### Calculated band gap, electron affinity and ionisation energy of films that contain selenium

The table below lists the band gap, electron affinity and ionisation energy of 7 films that contain selenium, all calculated with optB86b-vdW in VASP 6.6.1. The crystal structures used here had been relaxed beforehand with PBE.

| crystal | crystal structure | film | band gap (eV) | electron affinity (eV) | ionisation energy (eV) |
|---|---|---|---|---|---|
| In2CdSe4(101) | I-42m | 5.3 Å | 1.2 | 4.71 | 5.9 |
| Bi2Se3(100) | Pnma | 5.8 Å | 1.0 | 4.67 | 5.7 |
| BiSbSe3(100) | Pnma | 17.4 Å | 0.9 | 4.57 | 5.5 |
| Cd2SeS(11-20) | R-3m | 8.0 Å | 0.2 | 5.15 | 5.3 |
| Li5Ga5Te8Se2(11-20) | – | 11 Å, Se at the surface | 0.7 | 4.66 | 5.3 |
| GaCuSe2(110) | I-42d | 10.1 Å | 0.9 | 4.46 | 5.3 |
| Sc2GeTe3Se(100) | Imm2 | 14.5 Å | 0.5 | 4.39 | 4.9 |

The two ends of the range in ionisation energy are marked by In2CdSe4(101), with 5.9 eV, and by Sc2GeTe3Se(100), with 4.9 eV. In these crystals, a higher ionisation energy generally goes along with a larger band gap. A counterexample is provided by Cd2SeS(11-20), whose ionisation energy of 5.3 eV is higher than the 4.9 eV of Sc2GeTe3Se(100), while its band gap of 0.2 eV is smaller than that of Sc2GeTe3Se(100), which is 0.5 eV.